For 7 point defects in crystals that contain nitrogen, the maximum shift of a host atom and maximum atomic spin moment were computed with r2SCAN, using the unnamed plane-wave code. The results are given in the table.

| crystal | crystal structure | defect | max. shift of a host atom (Å) | max. spin moment of an atom (μB) |
|---|---|---|---|---|
| AlGaPN | P3m1 | P interstitial, +0.8% biaxial strain in the (0001) plane, cell of 33 atoms | 1.01 | 0.10 |
| ScGa5N6 | R3 | N interstitial, cell of 25 atoms | 0.59 | 0.32 |
| SiGe3Sn2N8 | R3m | Ge vacancy, cell of 27 atoms | 0.32 | 0.65 |
| Ta3Al3N8 | Pm | N vacancy (site 8 of 8), cell of 41 atoms | 0.30 | 0.07 |
| Si2Ge3SnN8 | Pm | N vacancy (site 3 of 8), cell of 41 atoms | 0.29 | 0.07 |
| Al2GaInN4 | I-4 | Ga vacancy, cell of 39 atoms | 0.28 | 0.48 |
| Ga3AlN4 | P3m1 | Al vacancy, cell of 31 atoms | 0.26 | 0.60 |

Looking at the maximum shift of a host atom column, the largest value is 1.01 Å for the P interstitial in AlGaPN and the smallest is 0.26 Å for the Al vacancy in Ga3AlN4. Sorting the table by maximum atomic spin moment does not bring the maximum shift of a host atom into any recognizable order. Averaged over the 4 crystals that contain gallium, the maximum shift of a host atom is 0.54 Å. For the remaining crystals the mean is 0.30 Å.